Here we collect calculated effective hole mass and band gap for 6 crystals of four elements. The calculations used LDA and were run in SIESTA. The crystal structures had been relaxed with r2SCAN+D3(BJ) before these calculations. Keep in mind that the mean atomic mass is taken from the formula and is not an outcome of the calculations.

| crystal | structure | mean atomic mass (u) | hole mass (mₑ) | band gap (eV) |
|---|---|---|---|---|
| AlB3AsN3 | Pmm2 | 22 | 0.41 | 0.920 |
| ZrPtSe2S2 | Pm | 85 | 0.70 | 0.357 |
| NaSbP2Se6 | C2 | 68 | 0.98 | 1.254 |
| ZnCdH4O4 | P2/m | 25 | 1.18 | 1.929 |
| Mo4Te3SeS4 | Pm | 81 | 1.21 | 0.705 |
| Mo4Te6SeS | Pm | 105 | 1.45 | 0.320 |

Looking at the band gap column, the largest value is 1.929 eV for ZnCdH4O4 and the smallest is 0.320 eV for Mo4Te6SeS. Crystals with a larger band gap mostly have a lower mean atomic mass, though this is a tendency and not a strict rule. The trend does not hold for NaSbP2Se6 and AlB3AsN3. The band gap is 1.254 eV for NaSbP2Se6 and 0.920 eV for AlB3AsN3, while the mean atomic mass is 68 u and 22 u respectively, so the mean atomic mass of NaSbP2Se6 is higher. The mean band gap is 0.461 eV for the 3 crystals that contain sulfur and 1.368 eV for all others.